Maximum zone-centre phonon frequency without LO shift, formation energy, minimum optical phonon frequency and mean nearest-neighbour distance of crystals that contain gallium

For this exercise we computed the maximum zone-centre phonon frequency without LO shift, formation energy, minimum optical phonon frequency and mean nearest-neighbour distance of 7 crystals that contain gallium with PET-OMat-S, using UPET 0.3.1, and collected the results in the following table.

```
crystal           max. phonon at Γ, no LO shift (cm⁻¹)  formation energy (eV/atom)  min. optical phonon at Γ (cm⁻¹)  mean nearest-neighbour distance (Å)
Ga2In2AsP3 (Cm)                                    336                     -0.2927                             46.7                                 2.45
Ga2In3Pt3 (Pmm2)                                   232                     -0.2749                            -46.8                                 2.69
HfMnGa2 (Cmmm)                                     214                     -0.2535                             69.3                                 2.73
Ta2Ga3 (P4/m)                                      231                     -0.1366                             91.1                                 2.67
Ga3SbP4 (I-42m)                                    349                     -0.1057                             74.0                                 2.44
GaInSbN (R3m)                                      506                      0.1115                             56.7                                 2.21
Ga3As2N5 (I-4m2)                                   571                      0.2339                           -249.5                                 2.03
```

Crystals with a higher formation energy tend to have a smaller mean nearest-neighbour distance. Not every pair follows the trend. Compare HfMnGa2 and Ga2In2AsP3: the formation energy is -0.2535 eV/atom for HfMnGa2 and -0.2927 eV/atom for Ga2In2AsP3, while the mean nearest-neighbour distance is 2.73 Å and 2.45 Å, so here the mean nearest-neighbour distance is larger for the crystal whose formation energy is higher.

A negative number in this table of phonon frequencies does not describe a real vibration with a minus sign but an imaginary frequency, and its presence means the structure would not stay in this form.